This table brings together 8 crystals that contain gadolinium and reports their band gaps, which we compute with PBEsol in the unnamed code. The mean atomic mass does not come from the calculations but follows directly from the formula.

| crystal | structure | band gap (eV) | mean atomic mass (u) |
|---|---|---|---|
| GdHO2 | P2_1/m | 3.11 | 47.56 |
| Gd2O3 | P-3m1 | 2.97 | 72.50 |
| GdN | Imm2 | 1.05 | 85.63 |
| GdN | zinc blende | 1.11 | 85.63 |
| GdN | rock salt | 0.00 | 85.63 |
| GdMn | CsCl type | 0.00 | 106.09 |
| GdPd3 | Pm-3m | 0.00 | 119.13 |
| GdAg2 | I4/mmm | 0.00 | 124.33 |

The table shows a tendency for the mean atomic mass to decrease as the band gap increases.